Density, band gap and lattice parameter b of crystals of space group Ama2 that contain zinc

The density, band gap and lattice parameter b given here for 11 crystals of space group Ama2 that contain zinc are calculated values (PBE, VASP).

```
crystal     density (g/cm³)  band gap (eV)  b (Å)
ZnCdSn2Sb4             5.42           0.00   9.18
MgZnCd2Te4             5.03           0.99   9.17
HfMnZn                10.87           0.00   8.74
VMnZn                  7.24           0.00   8.56
TaMnZn                11.82           0.00   8.52
MnZnW                 12.64           0.00   8.35
Cu2ZnSnSe4             5.40           0.00   8.22
Zn4TeSe2S              4.99           1.07   8.18
MgZn2O3                3.73           1.55   8.00
ZnAl2Se4               4.14           1.60   7.95
MgZnO2                 3.94           1.87   7.90
```

The largest lattice parameter b in the table is found for ZnCdSn2Sb4, with 9.18 Å. The smallest lattice parameter b is that of MgZnO2, with 7.90 Å. With some exceptions, the crystals with a larger lattice parameter b are those with a smaller band gap. MgZnCd2Te4 and MnZnW do not follow this trend. MgZnCd2Te4 has the larger lattice parameter b (9.17 Å against 8.35 Å), but its band gap is larger (0.99 eV against 0.00 eV).

It cannot be concluded from these calculations that all of the crystals can be made. Some have not been realized outside computation.